# Crystals of four elements: volume per atom, net spin moment per atom and density

We run PBEsol calculations in VASP 6.6.1 on 13 crystals of four elements and collect their volume per atom, net spin moment per atom and density in the table below.

```
crystal,structure,volume per atom (Å³),net moment per atom (μB),density (g/cm³)
TiCrCN,R3m,8.96,0.4,5.8
Co2NiCuPt2,Pmm2,12.27,0.8,14.2
CrOsSb3As,Pm,20.17,0.3,9.4
SrCdFeBi,I4/mmm,25.79,0.0,7.5
LiFeSO,P4/nmm,12.50,1.1,3.7
LiTiCrO4,Imma,10.03,0.0,4.0
SrCaCo2O5,Pmmm,11.52,0.6,5.2
MnCrNi2As2,Pm,12.83,0.8,8.1
ScMn2AlAs,I4mm,15.26,0.8,5.6
MgCoHg2O4,Cm,14.00,0.0,8.1
La2CrFeO6,R-3,11.59,0.2,6.9
TaNbV2O8,Pmm2,17.67,0.3,3.9
ZrTiCrC,P-6m2,14.14,0.5,6.0
```

SrCdFeBi has the largest volume per atom in the table, 25.79 Å³, and TiCrCN has the smallest, 8.96 Å³. In this table, density and volume per atom don't track each other in any clear way. Take the mean atomic mass in u, divide by the volume per atom in Å³, and multiply by 1.6605. That gives the density in g/cm³. Group the 3 crystals that contain titanium together, and their mean volume per atom comes to 11.04 Å³. The rest come to 15.36 Å³.